This section reports calculated values of the distance to the site's neighbours and change in volume per atom for 11 point defects in crystals that contain tellurium. All calculations were carried out in UPET at the PET-MAD-S 1.6 level.

| crystal | crystal structure | defect | mean distance to neighbours (Å) | change in volume (%) |
|---|---|---|---|---|
| Zn4Te3S | P-43m | 12.5% Cu | 2.5120 | -1.6 |
| Hf2Sn2TeS7 | Cm | Sc-doped, cell of 24 atoms | 2.5793 | -0.5 |
| Zn5Cd5Te8S2 | Cm | Al-doped, cell of 40 atoms | 2.6709 | 0.5 |
| Mg2ZnCdTe4 | P1 | Al-doped, cell of 32 atoms | 2.6748 | 0.5 |
| HgTe | zinc blende | Se-doped, cell of 32 atoms | 2.7191 | -1.1 |
| Cu3SbTe4 | I-42m | Ag-doped, cell of 32 atoms | 2.7399 | 1.5 |
| Pb4TeSeS2 | Cm | 12.5% As | 2.9988 | 0.7 |
| SnPb2TeS2 | P3m1 | F-doped, cell of 24 atoms | 3.0162 | 0.8 |
| Sn4Pb2Te3Se3 | P2/m | Ga-doped, cell of 24 atoms | 3.1440 | -1.9 |
| Te | P4/mmm | 3.12% Se | 3.1639 | -0.1 |
| Rb2TeBr6 | Fm-3m | K-doped, cell of 36 atoms | 3.8108 | -0.4 |

- The crystals Ag-doped Cu3SbTe4 and Ga-doped Sn4Pb2Te3Se3 mark the two ends of the range in change in volume per atom, with 1.5 % and -1.9 %, respectively.
- Comparing the columns for distance to the site's neighbours and change in volume per atom reveals no consistent trend.
- Although the distance to the site's neighbours of Ga-doped Sn4Pb2Te3Se3 (3.1440 Å) is close to that of Te with 3.12% Se (3.1639 Å), the two differ clearly in change in volume per atom, with -1.9 % against -0.1 %.